Calculations with PW91 in FLEUR gave net spin moment per atom and density of states near the Fermi level for 12 crystals of three elements, as tabulated below. Crystal structures were relaxed beforehand with PBEsol.

| crystal | structure | net moment per atom (μB) | DOS within 0.2 eV of the Fermi level (states/eV per atom) |
|---|---|---|---|
| Fe3CoB4 | Pm | 0.4 | 0.7 |
| Fe3Mo3Sn2 | R-3m | 0.7 | 0.8 |
| AlCo2Ir | Immm | 0.9 | 1.0 |
| MnAuSb | P4/nmm | 1.1 | 0.5 |
| FeCo2Ni4 | R-3m | 1.2 | 1.1 |
| Fe2NiRu | R-3m | 1.2 | 1.2 |
| AlFe2Co | P4/mmm | 1.4 | 0.9 |
| Fe2Co3Pt3 | P4mm | 1.4 | 0.8 |
| Fe5Co3Ni2 | Cmmm | 1.8 | 1.1 |
| Fe3Co4Pt | Cmmm | 1.9 | 0.6 |
| Fe2CoRh | Cmmm | 2.1 | 0.9 |
| Fe6CoNi | Amm2 | 2.2 | 0.9 |

Net spin moment per atom does not follow density of states near the Fermi level in any clear way across this table. Fe6CoNi has the largest net spin moment per atom, 2.2 μB, and Fe3CoB4 the smallest, 0.4 μB.